For 6 crystals that contain titanium, the degree of spin polarisation near the Fermi level, maximum atomic spin moment and density of states near the Fermi level were calculated with MS2, using VASP, and the results are collected in the table. The geometries come from a prior relaxation with PBE, a method other than the one used for the properties.

| crystal | structure | degree of spin polarisation (%) | max. spin moment of an atom (μB) | DOS within 0.2 eV of the Fermi level (states/eV per atom) |
|---|---|---|---|---|
| TiNbPb2O6 | P4/mmm | 26.02 | 0.4 | 0.25 |
| Na2Ti2Sb2O | I4/mmm | 3.96 | 0.5 | 0.39 |
| ZrTiNbO6 | P3m1 | 100.00 | 0.6 | 0.44 |
| TiSiSnC | P3m1 | 15.99 | 0.2 | 0.61 |
| TiSn | P-3m1 | 29.28 | 1.1 | 0.83 |
| TiCo4W | F-43m | 31.08 | 1.3 | 0.89 |

As a rule, where the maximum atomic spin moment is larger, the degree of spin polarisation near the Fermi level is higher too. The maximum atomic spin moment of Na2Ti2Sb2O is larger than that of TiNbPb2O6, 0.5 μB compared with 0.4 μB, and still its degree of spin polarisation near the Fermi level is lower: 3.96 % for Na2Ti2Sb2O, 26.02 % for TiNbPb2O6.